Calculated surface energy and mean nearest-neighbour distance for films that contain gallium

The values in this table are surface energy and mean nearest-neighbour distance for 13 films that contain gallium, calculated in UPET 0.3.1 at the PET-OMAD-S level.

```
crystal           crystal structure    film  surface energy (J/m²)  mean nearest-neighbour distance (Å)
VGaC2(11-20)                 P6_3mc   4.9 Å                    2.0                                1.864
GaInN2(110)                   I-42d   5.1 Å                    1.7                                1.933
ScGaN2(11-20)                  P3m1   6.8 Å                    1.4                                1.925
Li2Ga(010)                     Cmcm   9.4 Å                    1.2                                2.688
GaInP2(110)                  Pmn2_1   7.1 Å                    1.0                                2.420
Al3GaAs3P(010)                   Cm   6.0 Å                    0.8                                2.397
AlGa2AsP2(11-20)               P3m1   7.8 Å                    0.8                                2.352
Al2Ga2InP5(100)                Imm2   3.9 Å                    0.7                                2.314
Al4GaAs4P(11-20)                R3m   4.0 Å                    0.7                                2.377
GaSb(100)                     I-4m2  10.9 Å                    0.4                                2.818
GaCuTeSe(010)                    Cc   8.2 Å                    0.4                                2.406
GaHgSbTe(11-20)                 R3m   6.6 Å                    0.3                                2.654
GaInBi2(11-20)                 P3m1   9.4 Å                    0.3                                2.768
```

GaSb(100) has the largest mean nearest-neighbour distance, at 2.818 Å, while VGaC2(11-20) has the smallest, at 1.864 Å. If you compare mean nearest-neighbour distances and surface energies, the crystals with the larger mean nearest-neighbour distances mostly have the lower surface energies. An example that does not fit is Li2Ga(010) against Al2Ga2InP5(100): 2.688 Å against 2.314 Å in mean nearest-neighbour distance, but 1.2 J/m² against 0.7 J/m² in surface energy, so the surface energy of Li2Ga(010) is higher. Al4GaAs4P(11-20) and GaInP2(110) break the pattern as well. Although GaInP2(110) has the larger mean nearest-neighbour distance (2.420 Å, compared with 2.377 Å for Al4GaAs4P(11-20)), its surface energy of 1.0 J/m² is higher than the 0.7 J/m² of Al4GaAs4P(11-20). Li2Ga(010) and GaHgSbTe(11-20) almost match in mean nearest-neighbour distance (2.688 Å, 2.654 Å), and still the surface energy separates them clearly (1.2 J/m², 0.3 J/m²).